Calculated distance to the site's neighbours and change in volume per atom for point defects in crystals that contain silicon

Below are distance to the site's neighbours and change in volume per atom for 13 point defects in crystals that contain silicon. All values come from PET-OMat-S calculations run in UPET.

| crystal | crystal structure | defect | mean distance to neighbours (Å) | change in volume (%) |
|---|---|---|---|---|
| TiNbSi4 | Pmma | 6.25% Ga | 2.7898 | 0.67 |
| Si7Sn | R3m | Bi-doped, cell of 32 atoms | 2.6559 | 0.70 |
| VSi2 | P6_422 | 11.1% Ti | 2.6188 | 1.16 |
| RuSi | CsCl type | 12.5% Pd | 2.5816 | 1.70 |
| NiSi | P2_13 | 6.25% Cu | 2.4659 | 0.88 |
| Si5Ge | Imm2 | 20% As | 2.4612 | 3.56 |
| SiGe | R-3m | 7.14% Al, −1% biaxial strain in the (0001) plane | 2.4381 | 0.48 |
| SiC | P6_3mc | 16.7% Sb | 2.3888 | 22.24 |
| Si7Ge | R3m | P-doped, cell of 32 atoms | 2.3638 | -1.05 |
| Si2N2O | Cmc2_1 | 12.5% Bi | 2.1920 | 5.81 |
| In2SiGeO7 | Cm | Ga-doped, cell of 44 atoms | 2.0524 | -1.95 |
| Ni2SiO4 | spinel | 12.5% Ga | 1.8855 | 1.23 |
| ZrSiO4 | I4_1/a | 12.5% N | 1.7502 | 1.54 |

Compared crystal by crystal, distance to the site's neighbours and change in volume per atom follow no recognizable pattern. TiNbSi4 with 6.25% Ga and ZrSiO4 with 12.5% N mark the two ends of the range in distance to the site's neighbours, with 2.7898 Å and 1.7502 Å. SiC with 16.7% Sb and P-doped Si7Ge have nearly the same distance to the site's neighbours (2.3888 Å and 2.3638 Å) but clearly different changes in volume per atom (22.24 % and -1.05 %).